This table gathers density, maximum zone-centre phonon frequency without LO shift and birefringence for 13 crystals of space group P-3m1. All of them came from PBE calculations run in Quantum ESPRESSO 7.5.

| crystal | density (g/cm³) | max. phonon at Γ, no LO shift (cm⁻¹) | birefringence, extraordinary less ordinary index |
|---|---|---|---|
| CsKI2 | 3.33 | 105 | 0.0180 |
| Sr2H3I | 4.24 | 928 | -0.0513 |
| K2NaCl3 | 1.98 | 197 | 0.0033 |
| CsTlI2 | 4.69 | 64 | -0.0366 |
| Cs3BrCl2 | 3.91 | 94 | -0.0030 |
| La2O3 | 6.49 | 429 | -0.0276 |
| CsLiI2 | 3.98 | 209 | 0.0513 |
| MgBe2P2 | 2.42 | 516 | 0.0515 |
| Li2ZrN2 | 4.32 | 617 | -0.6172 |
| Rb3BrCl2 | 3.34 | 107 | -0.0031 |
| Rb2SnF6 | 4.06 | 523 | -0.0138 |
| Rb2HfF6 | 4.59 | 563 | -0.0138 |
| LuF3 | 7.09 | 435 | -0.0033 |

The highest birefringence belonged to MgBe2P2 (0.0515), the lowest to Li2ZrN2 (-0.6172). Broadly, the crystals with the higher densities were those with the lower birefringences. Not every pair followed this tendency. LuF3 had the higher density (7.09 g/cm³ against 4.24 g/cm³ for Sr2H3I), yet its birefringence was higher: -0.0033 against -0.0513. Sr2H3I and Li2ZrN2 had nearly the same density, 4.24 g/cm³ and 4.32 g/cm³, but clearly different birefringences: -0.0513 and -0.6172.